## Table of surface energy and mean nearest-neighbour distance for films with (11-20) faces that contain palladium

The surface energy and mean nearest-neighbour distance of 14 films with (11-20) faces that contain palladium are listed below. They were computed with MACE 0.3.16, using MACE-MPA-0.

| crystal | crystal structure | film | surface energy (J/m²) | mean nearest-neighbour distance (Å) |
|---|---|---|---|---|
| CoPd(11-20) | WC type | 9.3 Å | 1.6 | 2.473 |
| SrPdAs(11-20) | P6_3/mmc | 4.2 Å | 0.9 | 2.607 |
| PdSb(11-20) | NiAs type | 12.3 Å | 0.7 | 2.712 |
| CoPdO2(11-20) | R-3m | 5.7 Å | 0.9 | 1.915 |
| Co2NiPd(11-20) | R-3m | 3.8 Å | 2.1 | 2.388 |
| NiPd(11-20) | R-3m | 6.6 Å | 1.7 | 2.521 |
| NiPdBi2(11-20) | P-3m1 | 4.3 Å | 0.6 | 2.616 |
| Rb4PdPtC4(11-20) | P-3m1 | 8.0 Å | 0.4 | 2.110 |
| Ag3Pd(11-20) | P-6m2 | 5.6 Å | 1.0 | 2.789 |
| ScTaPd2Sn2(11-20) | R3m | 6.7 Å | 1.2 | 2.653 |
| AgAu2Pd(11-20) | P-6m2 | 8.7 Å | 1.0 | 2.800 |
| FePd(11-20) | WC type | 8.2 Å | 1.7 | 2.539 |
| PdAs2O6(11-20) | P-31m | 4.9 Å | 0.4 | 1.815 |
| CoNiPd(11-20) | P3m1 | 5.2 Å | 1.8 | 2.422 |

The 4 crystals that contain cobalt have a mean surface energy of 1.6 J/m². For the others, the mean is 1.0 J/m². Knowing the surface energy of a crystal here says little about its mean nearest-neighbour distance.